These are calculated values, not measured ones: mean nearest-neighbour distance, density and minimum optical phonon frequency for 9 crystals that contain niobium, computed with MACE-MPA-0 using MACE.

```
crystal     structure  mean nearest-neighbour distance (Å)  density (g/cm³)  min. optical phonon at Γ (cm⁻¹)
HfTiNbO6         Imm2                               2.1395            7.367                           −104.0
Zr3Nb3C4         P3m1                               2.2208            6.816                            −69.4
ZrNb2MoN4        P2/m                               2.2210            8.022                             20.3
Nb3W2Si3     P6_3/mcm                               2.5878            9.714                             70.5
Ti3Nb2C2N3        R3m                               2.1618            6.361                             77.4
ZrNb2CN2         Immm                               2.2322            7.613                            100.8
ScNbO4           P2_1                               2.0374            4.931                            109.5
NbWGe4           C2/m                               2.7484            9.813                            113.2
TaNb2VC2           Cm                               2.1259            9.200                            119.7
```

The mean nearest-neighbour distance ranges from 2.0374 Å for ScNbO4 up to 2.7484 Å for NbWGe4. There is a tendency for the mean nearest-neighbour distance to be larger where the density is higher. TaNb2VC2 has a higher density than Zr3Nb3C4 (9.200 g/cm³ vs. 6.816 g/cm³), yet the mean nearest-neighbour distance of TaNb2VC2 is smaller: 2.1259 Å vs. 2.2208 Å. In the phonon table, a negative frequency stands for an imaginary one. Any imaginary mode means the structure is not stable in this form.